The table below collects the minimum direct gap and surface energy for 11 films with (100) faces, computed with PBEsol in the unnamed plane-wave code.

```
crystal        crystal structure    film  minimum direct gap (eV)  surface energy (J/m²)
SiO2(100)                 Pna2_1  10.2 Å                     2.37                  2.043
SiC(100)                    C2/m  19.9 Å                     0.65                  1.489
Si2GeC(100)               Pmn2_1   6.8 Å                     0.76                  1.256
GeO2(100)                 rutile  17.7 Å                     1.85                  1.056
MgBi2O6(100)            P4_2/mnm   4.9 Å                     0.84                  1.054
Ba2ZrO4(100)              I4/mmm   6.3 Å                     2.59                  0.974
Na3VO4(100)                I-42m  10.0 Å                     2.80                  0.738
V2O5(100)                   Pmmn   8.8 Å                     1.51                  0.694
GaInSb2(100)              Pmn2_1   8.9 Å                     0.81                  0.467
SnPb2Se3(100)               Immm   8.5 Å                     0.85                  0.336
GaInS2(100)               Pmn2_1   3.8 Å                     1.36                  0.274
```

Nothing in the table has a surface energy above that of SiO2(100), 2.043 J/m², or below that of GaInS2(100), 0.274 J/m². Knowing the surface energy of one of these crystals wouldn't let us guess its minimum direct gap with any confidence.